## Crystals that contain tellurium: density, mean nearest-neighbour distance and formation energy

Calculations with SevenNet-0+D3(BJ), performed in SevenNet, provide the density, mean nearest-neighbour distance and formation energy of the 16 crystals that contain tellurium tabulated below. Mean atomic masses are also listed. They follow from the formula of each crystal rather than from the calculations.

| crystal | structure | mean atomic mass (u) | density (g/cm³) | mean nearest-neighbour distance (Å) | formation energy (eV/atom) |
|---|---|---|---|---|---|
| BaMgTe2O7 | Ama2 | 48 | 5.6 | 2.01 | −1.92 |
| Zn2CdHgTe2Se2 | Cmm2 | 107 | 6.2 | 2.58 | −0.40 |
| Mg2Zn5Te6S | R3m | 84 | 4.9 | 2.60 | −0.54 |
| InSbTeSe2 | R3m | 104 | 6.4 | 2.82 | −0.35 |
| MgCd2HgTe4 | Pm | 120 | 5.8 | 2.80 | −0.41 |
| Hg4Te3Se | P-43m | 158 | 7.7 | 2.76 | −0.12 |
| MgHgTe2 | R3m | 120 | 5.9 | 2.79 | −0.45 |
| MgZnTe2 | Pmn2_1 | 86 | 4.7 | 2.68 | −0.60 |
| In8TeSe4S3 | P3m1 | 91 | 5.2 | 2.64 | −0.49 |
| Ga4TeSe3 | P2/m | 80 | 5.2 | 2.47 | −0.51 |
| Sb4Te5Se | Cm | 120 | 6.5 | 2.97 | −0.17 |
| Sc2Sb2Te5Se | R3m | 105 | 6.0 | 2.90 | −0.75 |
| Zn4TeSe3 | P3m1 | 78 | 5.4 | 2.48 | −0.59 |
| BiSbTeSe2 | R-3m | 123 | 7.1 | 2.90 | −0.29 |
| ZnTe | wurtzite | 96 | 5.7 | 2.64 | −0.40 |
| BiSbTeSe2 | P2/m | 123 | 7.1 | 2.87 | −0.29 |

The crystals Hg4Te3Se and MgZnTe2 mark the two ends of the range in density, with 7.7 g/cm³ and 4.7 g/cm³, respectively. Crystals with a higher mean atomic mass tend to have a higher density as well, although the relation is not strict. The trend does not hold for all pairs. The mean atomic mass of MgCd2HgTe4 is higher than that of InSbTeSe2 (120 u against 104 u), but its density is lower (5.8 g/cm³ against 6.4 g/cm³). The comparison between MgCd2HgTe4 and InSbTeSe2 shows that atomic mass alone does not determine density. The atoms of MgCd2HgTe4 occupy more volume, at 34.452 Å³ per atom as opposed to 27.302 Å³, and this is why MgCd2HgTe4 is the less dense crystal despite its heavier atoms. Another case of this kind concerns MgZnTe2 and BaMgTe2O7. The mean atomic mass of MgZnTe2, at 86 u, is higher than the 48 u found for BaMgTe2O7. Nevertheless, its density is lower, with 4.7 g/cm³ compared with 5.6 g/cm³. MgZnTe2 has the heavier atoms, yet it is less dense than BaMgTe2O7. Its atoms take up more room (30.532 Å³ against 14.328 Å³ per atom), and that accounts for the difference in density. Averaged over the 5 crystals that contain antimony, the density is 6.6 g/cm³. The average for the other crystals is 5.7 g/cm³.